# Maximum zone-centre phonon frequency without LO shift, bulk modulus and elastic constant C11 of crystals that contain sulfur

This table holds the maximum zone-centre phonon frequency without LO shift, bulk modulus and elastic constant C11 that I calculated for 14 crystals that contain sulfur. The calculations were done with MACE-MPA-0 in MACE. These calculations do not show whether all of these crystals can be made, and some of them exist only on paper.

| crystal | structure | max. phonon at Γ, no LO shift (cm⁻¹) | bulk modulus (GPa) | C11 (GPa) |
|---|---|---|---|---|
| In2CS | P3m1 | 445 | 41.53 | 86.4 |
| ThS | rock salt | 276 | 114.30 | 264.9 |
| GaCuSO | P3m1 | 376 | 81.22 | 101.2 |
| GdSeS | P4/nmm | 230 | 80.89 | 136.3 |
| MgHgS2 | P3m1 | 301 | 50.65 | 73.3 |
| GaCuS2 | P6_3/mmc | 463 | 70.90 | 90.3 |
| MnCu2PbS4 | I-42m | 311 | 55.73 | 72.3 |
| CeTiSO2 | P4/mmm | 413 | 155.03 | 274.7 |
| CrAgSeS | R3m | 326 | 69.37 | 92.9 |
| Cd4SnTeS4 | R3m | 235 | 58.26 | 81.0 |
| CaRuSO2 | P4/mmm | 634 | 83.39 | 245.9 |
| Hg2SeS | R-3m | 174 | 59.87 | 83.9 |
| MgZnHgS3 | P3m1 | 345 | 56.37 | 86.7 |
| MgCu2SiS4 | P-3m1 | 450 | 45.65 | 51.7 |

Of all the crystals, CaRuSO2 has the highest maximum zone-centre phonon frequency without LO shift, at 634 cm⁻¹, and Hg2SeS has the lowest, at 174 cm⁻¹. Comparing the maximum zone-centre phonon frequency without LO shift with the elastic constant C11, I find no consistent pattern.